We calculated the density of states near the Fermi level and formation energy of 7 crystals that contain vanadium with PBE, using Quantum ESPRESSO 7.5, and collected the results in the table below. No calculation was needed for the mean atomic mass. It is fixed by each formula.

\begin{tabular}{lrrr}
\hline
crystal & DOS within 0.2 eV of the Fermi level (states/eV per atom) & formation energy (eV/atom) & mean atomic mass (u) \\
\hline
V4CoNiPt2 (Pm) & 0.96 & -0.278 & 88.94 \\
VMo2Si5Ge (I4mm) & 0.28 & -0.408 & 50.66 \\
Ti3VSi3Ge (Pm) & 0.62 & -0.608 & 43.93 \\
VReSi4 (C2/m) & 0.16 & -0.434 & 58.25 \\
TaVS8 (P422) & 0.32 & -0.473 & 48.84 \\
Li2VOsO6 (R3) & 0.56 & -1.792 & 35.10 \\
Ti2V2Si3Sn (Pm) & 0.74 & -0.350 & 50.07 \\
\hline
\end{tabular}

The formation energy is highest for V4CoNiPt2 (−0.278 eV/atom) and lowest for Li2VOsO6 (−1.792 eV/atom). There is a clear tendency here. Where the formation energy is higher, the mean atomic mass is usually higher too. Ti2V2Si3Sn and VReSi4 go against this. Ti2V2Si3Sn has the higher formation energy (−0.350 eV/atom against −0.434 eV/atom), yet its mean atomic mass is lower (50.07 u against 58.25 u).